# Minimum direct gaps computed for crystals that contain zirconium

For 12 crystals that contain zirconium, the table reports the minimum direct gaps, computed at the PBEsol level in SIESTA. Structural relaxation was carried out separately, with LDA, before the properties were computed. The mean atomic mass is not a calculated result. It follows directly from the chemical formula.

```json
[
  {"crystal": "ZrTiO4 (Pc)", "minimum direct gap (eV)": 3.0, "mean atomic mass (u)": 34},
  {"crystal": "Zr2SiGeO8 (I-4)", "minimum direct gap (eV)": 4.2, "mean atomic mass (u)": 34},
  {"crystal": "SrCaZr2O6 (P4/mmm)", "minimum direct gap (eV)": 3.3, "mean atomic mass (u)": 41},
  {"crystal": "Zr3SiO8 (Pmm2)", "minimum direct gap (eV)": 3.0, "mean atomic mass (u)": 36},
  {"crystal": "ZrHfTiO6 (P3m1)", "minimum direct gap (eV)": 2.1, "mean atomic mass (u)": 46},
  {"crystal": "ZrHf2SiO8 (Pmm2)", "minimum direct gap (eV)": 1.8, "mean atomic mass (u)": 50},
  {"crystal": "ZrSnS4 (Imma)", "minimum direct gap (eV)": 0.2, "mean atomic mass (u)": 56},
  {"crystal": "ZrHf2TiO8 (Pmm2)", "minimum direct gap (eV)": 2.3, "mean atomic mass (u)": 52},
  {"crystal": "Zr3GeO8 (Pmm2)", "minimum direct gap (eV)": 2.2, "mean atomic mass (u)": 40},
  {"crystal": "ZrHf3O8 (Pmm2)", "minimum direct gap (eV)": 4.5, "mean atomic mass (u)": 63},
  {"crystal": "ZrSi7C8 (P3m1)", "minimum direct gap (eV)": 1.0, "mean atomic mass (u)": 24},
  {"crystal": "SrCaZrTiO6 (I-4)", "minimum direct gap (eV)": 2.9, "mean atomic mass (u)": 36}
]
```

ZrHf3O8 shows the largest minimum direct gap in the set, 4.5 eV, while ZrSnS4 shows the smallest, 0.2 eV. The mean atomic mass does not follow the minimum direct gap in any evident way within this set.

Not every crystal listed here has necessarily been made, and calculations of this kind cannot establish whether it can be. Some are known only on paper.